**How films that contain aluminium differ in density of states near the Fermi level, surface energy, work function and mean nearest-neighbour distance**

The table below lists the density of states near the Fermi level, surface energy, work function and mean nearest-neighbour distance of 11 films that contain aluminium, all calculated with PBEsol in VASP.

```
crystal          crystal structure    film  DOS within 0.2 eV of the Fermi level (states/eV per atom)  surface energy (J/m²)  work function (eV)  mean nearest-neighbour distance (Å)
Al2CoNi(010)                Pmc2_1   9.8 Å                                                        0.5                    2.1                4.21                                 2.32
NbAlCo2(110)                P4/mmm   5.9 Å                                                        0.8                    2.5                4.38                                 2.48
Al4CoRh2Ru(110)               P4mm   8.3 Å                                                        0.6                    2.4                4.86                                 2.49
AlCuAg(11-20)                 P3m1   5.6 Å                                                        0.4                    1.2                4.18                                 2.50
HfAlNi(10-10)                P-62m  11.8 Å                                                        0.6                    2.4                3.98                                 2.51
Al2RhIr(110)                P4/mmm   6.3 Å                                                        0.5                    2.2                4.97                                 2.54
Al3Cu2Ir(010)                 Cmmm  18.8 Å                                                        0.3                    1.4                4.80                                 2.56
Al2Au(111)            antifluorite  17.3 Å                                                        0.4                    1.2                4.44                                 2.58
AlPt(110)                   P4/mmm  13.5 Å                                                        0.3                    1.0                4.84                                 2.61
AlAg4(10-11)                  R-3m   7.5 Å                                                        0.2                    1.1                4.30                                 2.71
SrAlSi(11-20)                P-6m2  10.6 Å                                                        0.4                    1.0                3.75                                 2.73
```

Whatever connection there may be between work function and surface energy, it does not show up in these numbers. Al2RhIr(110) tops the list for work function with 4.97 eV, while SrAlSi(11-20) comes last with 3.75 eV. Although Al2CoNi(010) and AlCuAg(11-20) share nearly the same work function (4.21 eV and 4.18 eV), they differ clearly in surface energy, with 2.1 J/m² and 1.2 J/m².